## Calculated band gap and ionisation energy for sheets that contain bromine

GPAW 26.7.0 was used to calculate band gap and ionisation energy at the r2SCAN+D3(BJ) level for 14 sheets that contain bromine, and the table reports the values obtained.

```json
[
  {"crystal": "ZrBrN", "form": "single layer", "band gap (eV)": 2.27, "ionisation energy (eV)": 6.718},
  {"crystal": "NbS2Br2", "form": "2 layers", "band gap (eV)": 1.82, "ionisation energy (eV)": 5.825},
  {"crystal": "NbSeSBr2", "form": "single layer", "band gap (eV)": 1.48, "ionisation energy (eV)": 5.819},
  {"crystal": "Mg4I5Br3", "form": "2 layers", "band gap (eV)": 4.40, "ionisation energy (eV)": 6.768},
  {"crystal": "ZrPbBr6", "form": "single layer", "band gap (eV)": 3.04, "ionisation energy (eV)": 7.240},
  {"crystal": "CdGeBr6", "form": "2 layers", "band gap (eV)": 1.79, "ionisation energy (eV)": 7.243},
  {"crystal": "SbBr3", "form": "4 layers", "band gap (eV)": 2.95, "ionisation energy (eV)": 6.865},
  {"crystal": "ZnCdBr2Cl2", "form": "single layer", "band gap (eV)": 4.23, "ionisation energy (eV)": 7.572},
  {"crystal": "Bi2BrClO2", "form": "2 layers", "band gap (eV)": 2.78, "ionisation energy (eV)": 7.484},
  {"crystal": "MoTe4Br", "form": "2 layers", "band gap (eV)": 1.16, "ionisation energy (eV)": 5.140},
  {"crystal": "AuBr", "form": "3 layers", "band gap (eV)": 1.90, "ionisation energy (eV)": 5.576},
  {"crystal": "InBr3", "form": "2 layers", "band gap (eV)": 3.36, "ionisation energy (eV)": 7.590},
  {"crystal": "CdBr2", "form": "5 layers", "band gap (eV)": 3.56, "ionisation energy (eV)": 7.556},
  {"crystal": "BiBr3", "form": "single layer", "band gap (eV)": 3.36, "ionisation energy (eV)": 7.443}
]
```

Of all entries, InBr3 has the highest ionisation energy, 7.590 eV, and MoTe4Br the lowest, 5.140 eV. In general, where the ionisation energy is higher, the band gap is larger too. Bi2BrClO2 and Mg4I5Br3 deviate from this tendency. Bi2BrClO2 has the higher ionisation energy of the two (7.484 eV against 6.768 eV), yet its band gap is smaller than that of Mg4I5Br3 (2.78 eV against 4.40 eV). The comparison of CdGeBr6 with ZrBrN gives a further deviation. Although the ionisation energy of CdGeBr6 is higher (7.243 eV against 6.718 eV), the band gap of CdGeBr6 is smaller (1.79 eV against 2.27 eV). For the subset of 3 crystals that contain cadmium, the average ionisation energy is 7.457 eV. The complementary subset averages 6.588 eV. A close match in ionisation energy between ZrBrN and Mg4I5Br3 (6.718 eV, 6.768 eV) is accompanied by a clear difference in band gap (2.27 eV, 4.40 eV).